Lattice parameter a and transverse speed of sound of crystals with the cubic Laves structure

This table reports calculated lattice parameter a and transverse speed of sound for 8 crystals with the cubic Laves structure. The calculations used SevenNet-0 in SevenNet 0.13.0.

| crystal | a (Å) | transverse speed of sound (km/s) |
|---|---|---|
| ThNi2 | 7.313 | 0.94 |
| HfZn2 | 7.356 | 1.67 |
| MgZn2 | 7.397 | 1.44 |
| ZrZn2 | 7.415 | 1.99 |
| ScAl2 | 7.587 | 3.27 |
| ThRh2 | 7.661 | 1.06 |
| LaAl2 | 8.144 | 1.77 |
| NaBi2 | 9.404 | 0.80 |

No clear relation between lattice parameter a and transverse speed of sound is apparent in this table. The transverse speed of sound of ScAl2, 3.27 km/s, is the highest transverse speed of sound in the set. At the other end lies NaBi2, with 0.80 km/s. With almost equal lattice parameter a, 7.587 Å for ScAl2 and 7.661 Å for ThRh2, the two crystals still differ markedly in transverse speed of sound, at 3.27 km/s and 1.06 km/s.